## Computed formation energy and minimum optical phonon frequency for crystals that contain strontium

Below are calculated formation energy and minimum optical phonon frequency for 12 crystals that contain strontium. The values come from SevenNet-0 calculations run in SevenNet 0.13.0.

\begin{tabular}{lrr}
\hline
crystal & formation energy (eV/atom) & min. optical phonon at Γ (cm⁻¹) \\
\hline
SrCa2Ti3O9 (Amm2) & -3.1544 & 72.10 \\
Sr2NbSbO6 (P4/mmm) & -2.3794 & -66.57 \\
SrTiCuO4 (I4mm) & -2.0537 & -315.27 \\
SrCa6Sn (P4/mmm) & -0.1848 & 35.37 \\
Ba2SrHf3O9 (P4/mmm) & -3.4146 & 29.04 \\
Sr2MgSn2O7 (P-42\_1m) & -2.2023 & -65.35 \\
Sr2CdPdO4 (P4/mmm) & -1.5706 & -93.06 \\
BaSrAl8 (Cmmm) & -0.2522 & 35.53 \\
Ba2SrSn3O9 (P4/mmm) & -2.2240 & 28.99 \\
Sr2SnPbO6 (Fm-3m) & -1.9246 & -187.99 \\
Sr2LaTaO6 (P4/mmm) & -2.8275 & -261.18 \\
SrHf2PbO6 (P4mm) & -2.9947 & -69.88 \\
\hline
\end{tabular}

SrCa2Ti3O9 marks the upper end of the minimum optical phonon frequency range with 72.10 cm⁻¹, and SrTiCuO4 the lower end with -315.27 cm⁻¹. There is no clear relation between minimum optical phonon frequency and formation energy in this table. Phonon frequencies listed as negative are imaginary. Where they occur, the structure is not stable as given. Not all of these crystals are necessarily accessible in practice. Some have so far only been computed.